### Calculated volume per atom and density: crystals that contain bismuth

In VASP, we ran PBEsol calculations on 15 crystals that contain bismuth. The table holds the resulting volume per atom and density. You do not need a calculation for the mean atomic mass: it is determined by the formula alone.

| crystal | structure | mean atomic mass (u) | volume per atom (Å³) | density (g/cm³) |
|---|---|---|---|---|
| TaBiO4 | I4_1/a | 75.7 | 13.20 | 9.52 |
| Ba4BiPS | I4mm | 117.3 | 39.79 | 4.90 |
| FeOsBi2I2 | P2/m | 153.0 | 23.77 | 10.69 |
| LuSc2BiO6 | P4/mmm | 57.0 | 12.74 | 7.43 |
| Hg2BiSbAs2 | Pc | 147.0 | 26.91 | 9.07 |
| Ca2NbBiO6 | Pmm2 | 47.8 | 16.33 | 4.86 |
| Pb3BiN | Pm-3m | 168.9 | 25.43 | 11.03 |
| TiCdBi2 | R3m | 144.6 | 28.06 | 8.56 |
| Cu3Sn2Bi3 | Pmm2 | 131.9 | 22.65 | 9.67 |
| InCuSnBi | P3m1 | 126.5 | 24.53 | 8.57 |
| LaFeBiO | P4/nmm | 104.9 | 20.31 | 8.58 |
| Cs3Bi7Se12 | Cm | 127.7 | 32.51 | 6.52 |
| CoBiO3 | P4mm | 63.2 | 11.19 | 9.38 |
| LaPtBi | half-Heusler | 181.0 | 26.94 | 11.16 |
| La2ScBiO6 | R3 | 62.8 | 15.06 | 6.92 |

The volume per atom ranges from 11.19 Å³ for CoBiO3 to 39.79 Å³ for Ba4BiPS. The volume per atom and the mean atomic mass tend to move together in this table, although not every pair of crystals follows the pattern. Not every pair fits. Take Ba4BiPS (volume per atom 39.79 Å³, mean atomic mass 117.3 u) and FeOsBi2I2 (volume per atom 23.77 Å³, mean atomic mass 153.0 u): Ba4BiPS has the larger volume per atom, yet its mean atomic mass is lower. Comparing Cs3Bi7Se12 with Pb3BiN gives another case of this kind. Of the two, Cs3Bi7Se12 has the larger volume per atom (32.51 Å³, compared with 25.43 Å³), yet its mean atomic mass (127.7 u) is lower than that of Pb3BiN (168.9 u).